# Computed minimum optical phonon frequency and effective electron mass for a set of crystals that contain selenium

Using PBE as implemented in VASP, we computed the minimum optical phonon frequency and effective electron mass of 16 crystals that contain selenium, and the table shows them side by side.

| crystal | structure | min. optical phonon at Γ (cm⁻¹) | electron mass (mₑ) |
|---|---|---|---|
| MgPb2SeS2 | Immm | 37 | 0.233 |
| Mg2SnSe3 | P-3m1 | 61 | 0.259 |
| PtSnSe4 | Imma | 55 | 0.377 |
| Cd4SeS3 | P3m1 | 29 | 0.102 |
| Ge2Sn2Te3Se | Cm | 38 | 0.215 |
| MgZrSeC | P3m1 | 102 | 0.975 |
| ZrCdSeC | P3m1 | 72 | 3.567 |
| PbSe | P6_3/mmc | 11 | 0.228 |
| Mg3Te2Se | P3m1 | 35 | 0.192 |
| NbAu3Se4 | P-43m | 32 | 0.197 |
| Zn3Te2Se | Imm2 | 56 | 0.079 |
| NaAuSe | Cmme | −88 | 0.518 |
| ZnPb2Se2S | I-4m2 | −36 | 0.543 |
| Ag2SeBr6 | Fm-3m | −79 | 0.274 |
| Mg3Te2Se | P6_3mc | 24 | 0.198 |
| Rb4SeS4 | P-43m | 32 | 1.845 |

Knowing the minimum optical phonon frequency of a crystal here says little about its effective electron mass. At the top stands ZrCdSeC, whose effective electron mass of 3.567 mₑ is the largest in the table. At the other end lies Zn3Te2Se, at 0.079 mₑ. Imaginary phonon frequencies appear in the table as negative numbers. Any such entry means the structure, as shown, is not stable. Calculations of this kind do not show whether all of these crystals can be made. Some of them exist only on paper.